Below are density and volume per atom of 13 elemental crystals, all computed with revTPSS using VASP.

| crystal | structure | density (g/cm³) | volume per atom (Å³) |
|---|---|---|---|
| Sn | Cmcm | 5.2 | 37.995 |
| Te | P3_121 | 6.2 | 33.903 |
| Sb | R-3m | 6.7 | 30.225 |
| Ge | diamond | 5.2 | 23.235 |
| Cd | hcp | 8.9 | 20.970 |
| Si | P6_3/mmc | 2.3 | 20.090 |
| Ta | hcp | 16.5 | 18.199 |
| Ge | I4_1/amd | 6.8 | 17.681 |
| Ti | hcp | 4.7 | 16.762 |
| Al | hcp | 2.8 | 16.178 |
| Mo | hcp | 10.1 | 15.828 |
| Si | I4_1/amd | 3.1 | 14.818 |
| Os | hcp | 22.8 | 13.858 |

The volume per atom spans from 13.858 Å³ for Os to 37.995 Å³ for Sn. No clear link between the volume per atom and the density appears here. Density is the mean atomic mass divided by the volume per atom. With the mass in u and the volume in Å³, multiplying by 1.6605 gives g/cm³.